## Data for crystals that contain nickel: calculated net spin moment per atom, Fermi velocity and degree of spin polarisation near the Fermi level

Listed here are 11 crystals that contain nickel with their net spin moment per atom, Fermi velocity and degree of spin polarisation near the Fermi level. These are calculated values, obtained with optB86b-vdW in VASP, not measurements. Before these calculations, the structures had been relaxed with another method, PBEsol. The mean atomic mass is given from the formula of each crystal. No calculation of the structure enters it.

<table>
<tr><th>crystal</th><th>mean atomic mass (u)</th><th>net moment per atom (μB)</th><th>mean Fermi velocity (×10⁵ m/s)</th><th>degree of spin polarisation (%)</th></tr>
<tr><td>FeNi (P4/mmm)</td><td>57.3</td><td>1.57</td><td>4.469</td><td>31.9</td></tr>
<tr><td>FeNi (R-3m)</td><td>57.3</td><td>1.53</td><td>3.395</td><td>45.7</td></tr>
<tr><td>NiRh (R-3m)</td><td>80.8</td><td>0.41</td><td>3.066</td><td>16.3</td></tr>
<tr><td>Fe3Ni (Cmmm)</td><td>56.6</td><td>1.91</td><td>2.823</td><td>6.7</td></tr>
<tr><td>Ni2Pt (Immm)</td><td>104.2</td><td>0.55</td><td>2.672</td><td>66.4</td></tr>
<tr><td>FeNi3 (R-3m)</td><td>58.0</td><td>1.05</td><td>2.665</td><td>62.1</td></tr>
<tr><td>FeNi (C2/m)</td><td>57.3</td><td>1.56</td><td>2.644</td><td>54.8</td></tr>
<tr><td>Fe3Ni (Cu3Au type)</td><td>56.6</td><td>1.57</td><td>2.406</td><td>14.2</td></tr>
<tr><td>VNiSi (half-Heusler)</td><td>45.9</td><td>0.30</td><td>1.425</td><td>77.9</td></tr>
<tr><td>NaNiO2 (R-3m)</td><td>28.4</td><td>0.25</td><td>1.352</td><td>99.7</td></tr>
<tr><td>CoNi2 (fluorite)</td><td>58.8</td><td>1.04</td><td>1.339</td><td>79.2</td></tr>
</table>

Broadly, the degree of spin polarisation near the Fermi level moves against the net spin moment per atom: a larger net spin moment per atom mostly goes with a lower degree of spin polarisation near the Fermi level. One exception is FeNi3. Its net spin moment per atom is larger than that of NiRh (1.05 μB against 0.41 μB), yet its degree of spin polarisation near the Fermi level is higher (62.1 % against 16.3 %). A mean degree of spin polarisation near the Fermi level of 35.9 % is found for the 6 crystals that contain iron, against 67.9 % for all other crystals in the table. The net spin moment per atom hardly differs between FeNi (C2/m) and Fe3Ni (Cu3Au type), at 1.56 μB and 1.57 μB. Their degrees of spin polarisation near the Fermi level, 54.8 % and 14.2 %, differ clearly.